## Band gap and effective electron mass of crystals of four elements

The table below lists the band gap and effective electron mass of 7 crystals of four elements, as calculated with TASK in VASP 6.6.1. Structural relaxation was carried out beforehand, with PBEsol. The column with the mean atomic mass requires no calculation, since it is determined by the formula alone.

| crystal | structure | band gap (eV) | mean atomic mass (u) | electron mass (mₑ) |
|---|---|---|---|---|
| GaCuHg2Te4 | I-4 | 0.368 | 130.61 | 0.034 |
| GaAgHg2Te4 | I-4 | 0.381 | 136.15 | 0.036 |
| Be2GeSnP4 | I-4 | 1.296 | 41.66 | 0.314 |
| CaGaInTe4 | I-4 | 1.506 | 105.00 | 0.305 |
| Al3In2As4P | Imm2 | 2.280 | 64.12 | 0.184 |
| Ca2MgHg3O6 | C2/m | 3.337 | 66.85 | 0.640 |
| KNa3H4S4 | P1 | 5.570 | 20.03 | 0.647 |

The largest band gap is found for KNa3H4S4 and the smallest for GaCuHg2Te4. In general, a larger band gap goes together with a larger effective electron mass. Compare Al3In2As4P with Be2GeSnP4. The band gap is larger for Al3In2As4P (2.280 eV, against 1.296 eV), while the effective electron mass of Al3In2As4P is smaller (0.184 mₑ, against 0.314 mₑ). The 3 crystals that contain gallium have a mean band gap of 0.752 eV, while the others have one of 3.121 eV.

Some of these crystals exist only on paper, and calculations of this kind do not show whether all of them can be made.